## Calculated values of ionisation energy, electron affinity and minimum direct gap for a set of films that contain aluminium

The table below lists the ionisation energy, electron affinity and minimum direct gap of 10 films that contain aluminium, all calculated with HSE06+D3(BJ) in VASP. The structures used here were relaxed beforehand with PBEsol.

```
crystal            crystal structure    film  ionisation energy (eV)  electron affinity (eV)  minimum direct gap (eV)
Na3AlP2(001)                    Ibam   9.0 Å                   4.393                   2.676                    2.022
AlGa2InSb4(11-20)               P3m1   8.8 Å                   5.220                   3.696                    1.798
Al5Sb2P3(100)                  I-4m2   4.1 Å                   5.413                   3.487                    1.925
Al2In3SbAs4(010)                  Cm   8.5 Å                   5.454                   3.757                    1.876
AlGa3As2P2(11-20)                R3m   9.8 Å                   5.657                   4.187                    1.984
Al2PN(11-20)                    P3m1   5.2 Å                   5.876                   3.570                    2.488
AlTlAsP(11-20)                  P3m1   4.1 Å                   5.923                   3.562                    2.607
Ga3AlAs4(11-20)                 P3m1   4.0 Å                   5.999                   3.461                    2.538
AlN(10-10)                  wurtzite   8.1 Å                   6.471                   2.727                    3.828
AlH3(010)                       Pnnm  11.0 Å                   6.965                   2.980                    4.060
```

The highest ionisation energy in this set belongs to AlH3(010) (6.965 eV). The lowest belongs to Na3AlP2(001) (4.393 eV). There is a general trend in the table for the ionisation energy to be higher where the minimum direct gap is larger. An example that goes the other way: the minimum direct gap of Na3AlP2(001) (2.022 eV) is larger than that of Al2In3SbAs4(010) (1.876 eV), and still Na3AlP2(001) has a lower ionisation energy, 4.393 eV compared with 5.454 eV.